# Computed distance to the site's neighbours, change in volume per atom and substitution energy of point defects in crystals that contain aluminium

For 12 point defects in crystals that contain aluminium, distance to the site's neighbours, change in volume per atom and substitution energy were computed with PET-OMat-S, using UPET 0.3.1, and are collected below.

```
crystal     crystal structure                                                                 defect  mean distance to neighbours (Å)  change in volume (%)  substitution energy (eV)
Al5Sb2As2P                 Cm                                             Ge-doped, cell of 30 atoms                            2.469                 0.391                       1.3
AlRu                CsCl type                                             Pd-doped, cell of 32 atoms                            2.648                 0.209                      -1.0
AlIn2As3                 P3m1                                             Si-doped, cell of 48 atoms                            2.567                -0.208                       1.3
BaAlGe                  P-6m2  Zn-doped, +2.25% biaxial strain in the (0001) plane, cell of 24 atoms                            2.579                -0.186                      -0.2
Al5Co2               P6_3/mmc                                             Sn-doped, cell of 28 atoms                            2.689                 2.761                       1.9
InAlN2                   P3m1                                             Sn-doped, cell of 36 atoms                            2.135                 2.048                       3.0
Al3Ag                    C2/m                                             Pb-doped, cell of 36 atoms                            3.031                 2.777                       1.1
Al4Te2SeS                  Pm                                             As-doped, cell of 32 atoms                            2.432                 1.262                       1.6
AlFe3                   Fm-3m                                             Sn-doped, cell of 32 atoms                            2.570                 1.836                       1.1
ScAlGa2O6                  R3                                             Si-doped, cell of 40 atoms                            1.850                -1.454                      -0.9
AlInCu2O4               P-3m1                                             Pb-doped, cell of 32 atoms                            2.342                 7.448                       5.3
Al3Ni2                  P-3m1                                             Co-doped, cell of 45 atoms                            2.533                -0.036                       0.4
```

Crystals with a larger change in volume per atom tend to have a higher substitution energy as well, though not in every case. An exception is Pb-doped Al3Ag against As-doped Al4Te2SeS. Its change in volume per atom is larger (2.777 % against 1.262 %), yet its substitution energy is lower (1.1 eV against 1.6 eV). For the defect energies, atoms are exchanged with the pure elements and the defects are neutral.